### Crystals of four elements: calculated degree of spin polarisation near the Fermi level and net spin moment per atom

The degree of spin polarisation near the Fermi level and net spin moment per atom given below for 9 crystals of four elements come from calculations with revTPSS in VASP. Before the calculations, the structures were relaxed with a different method, r2SCAN.

```
crystal              degree of spin polarisation (%)  net moment per atom (μB)
AlRuBi2O6 (R-3)                                95.49                      0.10
AlCoCuIr (P3m1)                                12.11                      0.35
CoCu2SnSe4 (I-42m)                             26.73                      0.36
Cs2TiPCl (P-6m2)                               82.23                      0.38
La2MnAlSe6 (Fm-3m)                             88.48                      0.40
Sc2FeRuO6 (R3)                                 73.87                      0.40
CoCuRhIr (P3m1)                                 7.43                      0.76
Fe2CoNi3Pt2 (Pmmm)                             39.08                      1.34
MnFe2PdPt2 (P4/mmm)                            45.38                      1.84
```

We see no clear connection between the net spin moment per atom and the degree of spin polarisation near the Fermi level among these crystals. For the 4 crystals that contain cobalt, the mean degree of spin polarisation near the Fermi level comes to 21.34 %, and for the rest it comes to 77.09 %.